Table of minimum direct gaps for crystals of space group R-3c

Calculations with HSE06@PBE in GPAW gave the minimum direct gaps of 16 crystals of space group R-3c, which are listed in the table. The crystal structures had been relaxed with r2SCAN before these calculations. Unlike the other columns, the mean atomic mass came directly from the formula of each crystal.

| crystal | minimum direct gap (eV) | mean atomic mass (u) |
|---|---|---|
| MgSiO3 | 5.77 | 20.1 |
| LiTaO3 | 5.21 | 47.2 |
| CdSe3C | 1.38 | 72.3 |
| Lu2Se3 | 3.26 | 117.4 |
| Rb6Br4O | 3.06 | 77.1 |
| Ca4PdO6 | 3.58 | 33.0 |
| ZnSiO3 | 4.98 | 28.3 |
| GaF3 | 7.45 | 31.7 |
| CdCO3 | 5.47 | 34.5 |
| ZnGeO3 | 3.42 | 37.2 |
| ZnCS3 | 1.89 | 34.7 |
| AlF3 | 10.49 | 21.0 |
| GaBO3 | 6.05 | 25.7 |
| NaPO3 | 5.82 | 20.4 |
| Lu2Te3 | 2.12 | 146.5 |
| Y2O3 | 6.24 | 45.2 |

A higher mean atomic mass tended to go with a smaller minimum direct gap in this table. Y2O3 and ZnSiO3 did not fit this. The mean atomic mass of Y2O3 was higher (45.2 u against 28.3 u), but its minimum direct gap, 6.24 eV, was larger than the 4.98 eV of ZnSiO3. Of the crystals in the table, 3 contain carbon. Their mean minimum direct gap was 2.91 eV, against 5.19 eV for the others. The largest minimum direct gap in the table belonged to AlF3 (10.49 eV), the smallest to CdSe3C (1.38 eV).